This page lists the band gap and effective hole mass of 15 crystals of three elements. I calculated all values with PBE in PySCF 2.15.1. All structures come from an earlier relaxation with r2SCAN.

```json
[
  {"crystal": "CsCaBr3", "structure": "cubic perovskite", "band gap (eV)": 4.50, "hole mass (mₑ)": 1.4},
  {"crystal": "CsPbBr3", "structure": "Pnma", "band gap (eV)": 2.92, "hole mass (mₑ)": 1.6},
  {"crystal": "CsLi3S2", "structure": "P-3m1", "band gap (eV)": 2.67, "hole mass (mₑ)": 2.5},
  {"crystal": "CsPbBr3", "structure": "cubic perovskite", "band gap (eV)": 1.78, "hole mass (mₑ)": 0.2},
  {"crystal": "Si7SnC8", "structure": "Pm", "band gap (eV)": 1.62, "hole mass (mₑ)": 0.7},
  {"crystal": "HfSi7C8", "structure": "Pm", "band gap (eV)": 1.60, "hole mass (mₑ)": 1.3},
  {"crystal": "AlGa2P3", "structure": "P3m1", "band gap (eV)": 1.53, "hole mass (mₑ)": 0.3},
  {"crystal": "Al3As2P", "structure": "P3m1", "band gap (eV)": 1.50, "hole mass (mₑ)": 0.3},
  {"crystal": "ZrSiC2", "structure": "P3m1", "band gap (eV)": 0.89, "hole mass (mₑ)": 0.4},
  {"crystal": "AlGa2As3", "structure": "P3m1", "band gap (eV)": 0.78, "hole mass (mₑ)": 0.1},
  {"crystal": "CsGeBr3", "structure": "cubic perovskite", "band gap (eV)": 0.65, "hole mass (mₑ)": 0.1},
  {"crystal": "CsSnBr3", "structure": "cubic perovskite", "band gap (eV)": 0.60, "hole mass (mₑ)": 0.1},
  {"crystal": "Pb3SeS2", "structure": "I4/mmm", "band gap (eV)": 0.38, "hole mass (mₑ)": 0.1},
  {"crystal": "Au3AsS3", "structure": "R3m", "band gap (eV)": 0.36, "hole mass (mₑ)": 1.3},
  {"crystal": "AlGa2Sb3", "structure": "P3m1", "band gap (eV)": 0.31, "hole mass (mₑ)": 0.1}
]
```

On the whole, band gap rises with effective hole mass in this table, with some exceptions. One exception is Au3AsS3: its effective hole mass is larger than that of CsPbBr3 (cubic perovskite) (1.3 mₑ against 0.2 mₑ), yet its band gap is smaller (0.36 eV against 1.78 eV). Of the entries, 6 contain caesium. Their mean band gap is 2.19 eV, while the other crystals come to 1.00 eV. Down the group, the band gap falls each time: AlGa2P3 1.53 eV, AlGa2As3 0.78 eV, AlGa2Sb3 0.31 eV. The largest band gap in the table belongs to CsCaBr3 (4.50 eV), the smallest to AlGa2Sb3 (0.31 eV).